# Comparing band gap and ionisation energy across films with (100) faces

The table lists 7 films with (100) faces together with their band gap and ionisation energy. All values were calculated with PBE in GPAW 26.7.0. The crystal structures were relaxed beforehand with PBEsol, a different method from the one used for these values.

\begin{tabular}{lrrrr}
\hline
crystal & crystal structure & film & band gap (eV) & ionisation energy (eV) \\
\hline
Si5C(100) & I-4m2 & 7.1 Å, H-capped & 0.19 & 3.999 \\
In2TeS(100) & Pmn2\_1 & 8.4 Å & 0.93 & 5.305 \\
Hg3SeS2(100) & I-4m2 & 8.4 Å & 0.70 & 5.386 \\
LiZnPS4(100) & I-4 & 14.3 Å & 2.62 & 6.059 \\
Li2GeO3(100) & Cmc2\_1 & 14.4 Å & 3.81 & 6.161 \\
GaInO3(100) & C2/m & 12.7 Å & 1.78 & 6.762 \\
SiO2(100) & P4\_12\_12 & 5.0 Å & 5.78 & 8.520 \\
\hline
\end{tabular}

For most crystals here, the band gap and the ionisation energy change in the same direction. A larger band gap usually comes with a higher ionisation energy. Not every pair fits. Compare In2TeS(100) (band gap 0.93 eV, ionisation energy 5.305 eV) with Hg3SeS2(100) (band gap 0.70 eV, ionisation energy 5.386 eV). The band gap is larger for In2TeS(100), and yet the ionisation energy is lower. For the ionisation energy, a mean of 7.148 eV holds for the 3 crystals that contain oxygen, and a mean of 5.187 eV for the others. The highest ionisation energy in this set belongs to SiO2(100), and the lowest ionisation energy belongs to Si5C(100). Their values are 8.520 eV and 3.999 eV.